For 15 crystals that contain oxygen, we collect here the minimum direct gaps as obtained from WC calculations carried out in Quantum ESPRESSO. Structural relaxation had been carried out beforehand with r2SCAN, and these structures were used without change. The mean atomic mass simply reflects the formula of each crystal and is not a calculated result.

```
crystal            minimum direct gap (eV)  mean atomic mass (u)
ScTaPb2O6 (Amm2)                      2.83                    74
SrBiO3 (P2_1/c)                       1.15                    69
BaSrHf2O6 (Imm2)                      3.96                    68
Ta3SbN4O4 (Cm)                        2.34                    65
Ta2O5 (C2/c)                          3.35                    63
Ta3NbN4O4 (Cm)                        2.18                    63
Ca2TaBiO6 (Amm2)                      3.47                    57
NaBiO3 (R3c)                          0.57                    56
SnO2 (Fd-3m)                          1.95                    50
TaAl2BiO8 (P2)                        1.59                    48
NaSbO2 (C2/c)                         1.38                    44
TiSnO3 (I4/m)                         1.29                    43
TaNbAl2O8 (P2)                        3.58                    38
Sc3Zn2AlO8 (R-3m)                     3.15                    30
TiO2 (Pbca)                           2.29                    27
```

There is no evident connection here between the mean atomic mass and the minimum direct gap. Among these crystals, BaSrHf2O6 has the largest minimum direct gap, at 3.96 eV, while NaBiO3 has the smallest, at 0.57 eV. A similar mean atomic mass does not guarantee a similar minimum direct gap. For SrBiO3 and BaSrHf2O6, the mean atomic masses are 69 u and 68 u, while the minimum direct gaps are 1.15 eV and 3.96 eV.